**Table of calculated volume per atom, formation energy and lattice parameter c for crystals of the NiAs type**

Calculations with UPET 0.3.1 at the PET-OMAD-S level yielded the volume per atom, formation energy and lattice parameter c reported below for 7 crystals of the NiAs type. The mean atomic mass given in the table follows from the composition alone and does not depend on the calculations.

| crystal | volume per atom (Å³) | formation energy (eV/atom) | c (Å) | mean atomic mass (u) |
|---|---|---|---|---|
| BeTe | 18.730 | 0.06 | 5.93 | 68 |
| SiC | 8.343 | 0.45 | 4.73 | 20 |
| BAs | 12.398 | 0.94 | 5.32 | 43 |
| InAu | 21.967 | -0.22 | 5.50 | 156 |
| GaAs | 18.981 | -0.02 | 6.28 | 72 |
| PbS | 26.072 | -0.50 | 7.24 | 120 |
| GaSi | 17.772 | 0.28 | 5.61 | 49 |

- Of all entries, PbS shows the largest volume per atom, 26.072 Å³, and SiC the smallest, 8.343 Å³.
- Across the table, the mean atomic mass generally follows the volume per atom: where the volume per atom is larger, the mean atomic mass is usually higher too.
- This trend does not hold for every pair, however. Of PbS and InAu, PbS has the larger volume per atom (26.072 Å³ against 21.967 Å³), yet its mean atomic mass (120 u) is lower than that of InAu (156 u).